Table of elastic constant C12 and volume per atom: crystals of space group Pm-3m

We calculated elastic constant C12 and volume per atom for 11 crystals of space group Pm-3m with MACE-MPA-0, running MACE. The values follow.

| crystal | C12 (GPa) | volume per atom (Å³) |
|---|---|---|
| Bi | 5.91 | 35.1 |
| Pb4Se3S | 17.70 | 29.5 |
| Sc3InC | 51.63 | 18.7 |
| Zn8Ag7Au | 87.82 | 16.1 |
| NdB6 | 97.89 | 10.3 |
| Lu3GaN4 | 102.14 | 12.6 |
| Sc3HfN4 | 111.17 | 11.4 |
| Hf3TiC4 | 124.84 | 12.1 |
| Ni3HgC | 131.14 | 11.5 |
| TaV3C4 | 148.37 | 9.6 |
| Ta4C | 224.54 | 16.0 |

The largest volume per atom is that of Bi, at 35.1 Å³, and the smallest is that of TaV3C4, at 9.6 Å³. Broadly, elastic constant C12 falls as volume per atom rises.

An exception is Ta4C. Its volume per atom, 16.0 Å³, is larger than that of NdB6, 10.3 Å³, but its elastic constant C12, 224.54 GPa, is higher than the 97.89 GPa of NdB6. The volume per atom hardly separates Zn8Ag7Au (16.1 Å³) from Ta4C (16.0 Å³). Their elastic constants C12, 87.82 GPa and 224.54 GPa, are clearly apart.